### Computed mean nearest-neighbour distance and surface energy of selected films that contain palladium

For 6 films that contain palladium, the mean nearest-neighbour distance and surface energy were calculated with r2SCAN using GPAW, and the results are given below.

```
crystal        crystal structure    film  mean nearest-neighbour distance (Å)  surface energy (J/m²)
In2Pd(010)                I4/mmm   7.3 Å                                 2.83                   0.70
CaPd2Ge2(100)             I4/mmm   8.5 Å                                 2.58                   1.08
CaPd2As2(100)             I4/mmm   4.3 Å                                 2.52                   0.79
PdRuGe2(010)              Pmn2_1  11.6 Å                                 2.48                   2.11
PdGe(010)                   Pnma   7.1 Å                                 2.46                   1.23
Al2Pd(311)          antifluorite   3.6 Å                                 2.43                   1.61
```

The highest surface energy belongs to PdRuGe2(010), at 2.11 J/m², while In2Pd(010) has the lowest, at 0.70 J/m². Crystals with a higher surface energy mostly have a smaller mean nearest-neighbour distance. The tendency does not hold for CaPd2Ge2(100) and CaPd2As2(100). Although the surface energy of CaPd2Ge2(100) is higher (1.08 J/m² against 0.79 J/m²), its mean nearest-neighbour distance is larger (2.58 Å against 2.52 Å). Grouping the crystals shows that the 3 which contain germanium reach a mean surface energy of 1.47 J/m², against 1.03 J/m² for the others.